# Minimum optical phonon frequency, maximum zone-centre phonon frequency without LO shift, formation energy and mean nearest-neighbour distance for a set of crystals that contain lead

This table covers 8 crystals that contain lead. The columns give minimum optical phonon frequency, maximum zone-centre phonon frequency without LO shift, formation energy and mean nearest-neighbour distance, calculated with PET-OMAD-S using UPET 0.3.1.

| crystal | structure | min. optical phonon at Γ (cm⁻¹) | max. phonon at Γ, no LO shift (cm⁻¹) | formation energy (eV/atom) | mean nearest-neighbour distance (Å) |
|---|---|---|---|---|---|
| Si2SnPbC2 | Imm2 | -34.9 | 872.16 | 0.3070 | 2.22 |
| Si3Ge2PbC2 | Cm | -53.2 | 863.26 | 0.2632 | 2.10 |
| GeSnPbC | P3m1 | 36.2 | 592.31 | 0.7525 | 2.37 |
| GeSnPb4 | P3m1 | 12.9 | 180.26 | 0.2569 | 2.85 |
| Zn4PbSe2S3 | I4mm | 13.9 | 301.29 | -0.4451 | 2.45 |
| HgPb3Se4 | R3m | -25.0 | 174.99 | -0.2736 | 2.79 |
| MgPb3Se2S2 | Cm | 44.5 | 212.49 | -0.7175 | 2.79 |
| K2PbAs2 | Ibam | 30.7 | 190.83 | -0.2464 | 2.97 |

- K2PbAs2 has the largest mean nearest-neighbour distance in the table, at 2.97 Å. Si3Ge2PbC2 has the smallest, at 2.10 Å.
- Sorting by the mean nearest-neighbour distance roughly sorts the crystals by the maximum zone-centre phonon frequency without LO shift in reverse.
- One exception involves K2PbAs2 and HgPb3Se4. Of the two, K2PbAs2 has the larger mean nearest-neighbour distance, 2.97 Å to 2.79 Å. Its maximum zone-centre phonon frequency without LO shift, at 190.83 cm⁻¹, is higher than the 174.99 cm⁻¹ of HgPb3Se4.

Negative frequencies in the phonon table stand for imaginary frequencies. An imaginary frequency means the structure is not stable in this form.